The table lists the elastic constant C11, lattice parameter c and electronic permittivity of 13 crystals with the wurtzite structure, calculated with PBE in Quantum ESPRESSO.

| crystal | C11 (GPa) | c (Å) | electronic relative permittivity |
|---|---|---|---|
| LiI | 22 | 7.4036 | 3.15 |
| MgSe | 68 | 6.8629 | 4.67 |
| AlAs | 124 | 6.6494 | 9.54 |
| BeTe | 116 | 6.5888 | 7.43 |
| BeSe | 151 | 6.0193 | 6.01 |
| BeS | 187 | 5.6666 | 5.25 |
| BP | 402 | 5.3041 | 9.06 |
| GaN | 328 | 5.2420 | 5.96 |
| MgO | 187 | 5.1223 | 3.03 |
| SiC | 494 | 5.0721 | 7.05 |
| LiF | 84 | 4.8919 | 1.86 |
| BeO | 428 | 4.4074 | 3.09 |
| BN | 927 | 4.2244 | 4.61 |

BN had the highest elastic constant C11 in the table (927 GPa), and LiI had the lowest elastic constant C11 (22 GPa). Elastic constant C11 and lattice parameter c tended to move in opposite directions: where the elastic constant C11 was higher, the lattice parameter c was mostly smaller.

BeS was an exception when compared with LiF. Its elastic constant C11 was higher, 187 GPa against 84 GPa, and yet its lattice parameter c was larger, 5.6666 Å against 4.8919 Å. For BeO 428 GPa, BeS 187 GPa, BeSe 151 GPa, BeTe 116 GPa, in which one element moved down its group, the elastic constant C11 went down at every step.